For 10 films with (110) faces, electron affinity, minimum direct gap and ionisation energy were computed at the PBE+rVV10L level using VASP and are summarized in the table. The calculations used structures relaxed at the PBE level.

| crystal | crystal structure | film | electron affinity (eV) | minimum direct gap (eV) | ionisation energy (eV) |
|---|---|---|---|---|---|
| BaSrO2(110) | P4/mmm | 13.6 Å | 1.28 | 1.85 | 3.133 |
| KNaCl2(110) | – | 8 Å, K at the surface | 1.33 | 4.27 | 5.595 |
| CsI(110) | CsCl type | 9.9 Å | 1.74 | 3.18 | 4.920 |
| NaLaO2(110) | I4_1/amd | 6.8 Å | 1.86 | 1.93 | 3.723 |
| K2IBr(110) | P4/mmm | 8.9 Å | 2.05 | 3.16 | 5.208 |
| NaCl(110) | – | 8 Å, Na at the surface | 2.13 | 4.22 | 6.357 |
| NaLiCl2(110) | – | 8 Å, Li at the surface | 2.43 | 4.46 | 6.884 |
| GaSb(110) | zinc blende | 4.4 Å | 3.94 | 1.25 | 4.835 |
| NaAgCl2(110) | – | 8 Å, Ag at the surface | 4.42 | 2.43 | 6.621 |
| BAs(110) | zinc blende | 20.4 Å | 4.82 | 1.49 | 5.099 |

In most cases the ionisation energy is higher where the minimum direct gap is larger. Compared with GaSb(110), BaSrO2(110) has a larger minimum direct gap (1.85 eV against 1.25 eV), while its ionisation energy is lower (3.133 eV against 4.835 eV). A further deviation occurs for KNaCl2(110) and NaAgCl2(110). With minimum direct gap values of 4.27 eV and 2.43 eV, KNaCl2(110) has the larger minimum direct gap, yet its ionisation energy (5.595 eV) is lower than that of NaAgCl2(110) (6.621 eV). The highest ionisation energy is found for NaLiCl2(110), the lowest ionisation energy for BaSrO2(110). Mean ionisation energy: 6.364 eV for the 4 crystals that contain chlorine, 4.486 eV for the rest.